### Volume per atom, formation energy and maximum atomic spin moment of crystals that contain silicon

For 9 crystals that contain silicon, volume per atom, formation energy and maximum atomic spin moment were calculated with PBE, using VASP.

| crystal | structure | volume per atom (Å³) | formation energy (eV/atom) | max. spin moment of an atom (μB) |
|---|---|---|---|---|
| CaNi8Si3 | C2/c | 12.31 | -0.49 | 0.00 |
| Y2FeSi2 | C2/m | 18.93 | -0.72 | 0.00 |
| Co4SiP8 | I4_1/a | 14.16 | -0.24 | 0.00 |
| Al3Co3Si4 | Im-3m | 13.30 | -0.46 | 0.00 |
| Nb3Mn2Si | Fd-3m | 14.85 | -0.32 | 0.49 |
| Ti2VCo3Si3 | Amm2 | 12.68 | -0.71 | 0.54 |
| Cu2SiO4 | I4_1/amd | 11.55 | -1.42 | 0.59 |
| LaCo9Si4 | I4/mcm | 12.37 | -0.48 | 0.94 |
| Mn3Fe2SiC | Cmcm | 10.28 | -0.17 | 2.44 |

A smaller maximum atomic spin moment is mostly found in crystals whose volume per atom is larger. The trend fails for Nb3Mn2Si against CaNi8Si3. Volume per atom: 14.85 Å³ and 12.31 Å³. Maximum atomic spin moment: 0.49 μB and 0.00 μB. So Nb3Mn2Si has the larger volume per atom, yet its maximum atomic spin moment is larger.

With PBE, volumes usually come out slightly too large, which makes densities slightly too low.